### Results for point defects in crystals that contain tin: maximum gap near the Fermi level and maximum shift of a host atom

Below you find the maximum gap near the Fermi level and maximum shift of a host atom for 10 point defects in crystals that contain tin. The numbers are calculated values. We used r2SCAN+D3(BJ) in the unnamed code.

```
crystal       crystal structure                                            defect  max. gap near the Fermi level (eV)  max. shift of a host atom (Å)
Sn2O3                      C2/m        Sn vacancy (3-fold site), cell of 29 atoms                                 1.3                          0.393
SnPbO3                     Cmcm                      Sn vacancy, cell of 29 atoms                                 1.7                          1.266
HfSn2SeS5                  P3m1                S-on-Se antisite, cell of 36 atoms                                 1.2                          0.027
In2SnTe                   I-42d                      In vacancy, cell of 31 atoms                                 0.2                          0.825
Sc2Au2GeSn                P-4m2        Sc vacancy (site 1 of 2), cell of 23 atoms                                 0.4                          0.105
Ti2Sn3Se4S6                P3m1  Se-on-S antisite (site 4 of 6), cell of 45 atoms                                 0.3                          0.047
Si3SnC4                   P-43m                Si-on-C antisite, cell of 64 atoms                                 1.3                          0.263
PtSnSe2S2                  P3m1                  O interstitial, cell of 25 atoms                                 0.6                          0.456
ZrHfSn4Se4S8                 Cm                 Sn interstitial, cell of 37 atoms                                 0.7                          0.344
Ba2ZrSnO6                P4/mmm        O vacancy (next to 2 Zr), cell of 29 atoms                                 3.1                          0.044
```

Of all crystals here, the O vacancy in Ba2ZrSnO6 has the largest maximum gap near the Fermi level: 3.1 eV. The In vacancy in In2SnTe has the smallest maximum gap near the Fermi level: 0.2 eV. Sort the crystals by the maximum gap near the Fermi level, and the maximum shift of a host atom shows no clear pattern. Among the crystals that contain oxygen, 3 in all, the mean maximum gap near the Fermi level is 2.0 eV. Among the others it is 0.7 eV.